Calculated volume per atom and density of crystals that contain cadmium

We calculate the volume per atom and density of 12 crystals that contain cadmium with PET-OMat-S, using UPET 0.3.1, and collect the results in the table below. We take the mean atomic mass directly from the formula, not from the calculations.

| crystal | structure | volume per atom (Å³) | density (g/cm³) | mean atomic mass (u) |
|---|---|---|---|---|
| CdPbSe2 | I4/mcm | 26.02 | 7.6 | 119 |
| CdHgTeS | R3m | 31.46 | 6.2 | 118 |
| ZnCd3Te4 | P-43m | 34.56 | 5.5 | 114 |
| Cd3TeSeS | P3m1 | 30.65 | 5.2 | 96 |
| RbCd4As3 | R-3m | 28.45 | 5.5 | 95 |
| Cd3PbS4 | Cmmm | 22.37 | 6.2 | 84 |
| ZnCdSe2 | Pmc2_1 | 26.62 | 5.2 | 84 |
| ZnCd3SeS3 | Ima2 | 25.43 | 4.7 | 72 |
| MgBeCd2Se4 | Pmm2 | 25.58 | 4.7 | 72 |
| YCd4PO4 | P4/mmm | 17.00 | 6.2 | 63 |
| Ti2CdC | P6_3/mmc | 15.21 | 6.0 | 55 |
| Ga2CdS4 | Cccm | 21.88 | 4.1 | 54 |

The volume per atom is largest for ZnCd3Te4, at 34.56 Å³, and smallest for Ti2CdC, at 15.21 Å³. The volume per atom and the mean atomic mass tend to move together: where the volume per atom is larger, the mean atomic mass is usually higher too.

Cd3TeSeS departs from this tendency. Its volume per atom is larger than that of CdPbSe2 (30.65 Å³ against 26.02 Å³), but its mean atomic mass is lower (96 u against 119 u). Close values of the volume per atom (26.02 Å³ for CdPbSe2, 25.58 Å³ for MgBeCd2Se4) do not bring close values of the mean atomic mass, which are 119 u and 72 u.